This table gives density of states near the Fermi level, mean nearest-neighbour distance and density for 8 crystals that contain tantalum. They were computed in VASP at the SCAN+rVV10 level. The column of mean atomic mass is derived from the formula alone and involves no calculation.

| crystal | structure | DOS within 0.2 eV of the Fermi level (states/eV per atom) | mean nearest-neighbour distance (Å) | density (g/cm³) | mean atomic mass (u) |
|---|---|---|---|---|---|
| TaW5Mo2 | I4/mmm | 0.4 | 2.74 | 17.018 | 161.5 |
| Ta3Mo | Fm-3m | 1.0 | 2.80 | 15.724 | 159.7 |
| Ta3Nb | Fm-3m | 1.3 | 2.83 | 15.047 | 158.9 |
| Ti2TaW5 | I4/mmm | 1.0 | 2.73 | 15.790 | 149.5 |
| Ta5NbC3 | P31m | 0.2 | 2.17 | 14.004 | 114.9 |
| TaSi2 | P6_422 | 0.3 | 2.56 | 9.222 | 79.0 |
| TaO2 | P4_2/mnm | 0.4 | 1.99 | 10.150 | 71.0 |
| Ti2TaSi6 | C222 | 0.3 | 2.55 | 5.855 | 49.5 |

Across the table, the mean nearest-neighbour distance tends to be larger in crystals whose density of states near the Fermi level is higher. TaO2 and TaSi2 go against this tendency. The density of states near the Fermi level of TaO2 is higher (0.4 states/eV per atom against 0.3 states/eV per atom), yet its mean nearest-neighbour distance is smaller: 1.99 Å against 2.56 Å. The highest density of states near the Fermi level in the table belongs to Ta3Nb, at 1.3 states/eV per atom, and the lowest to Ta5NbC3, at 0.2 states/eV per atom.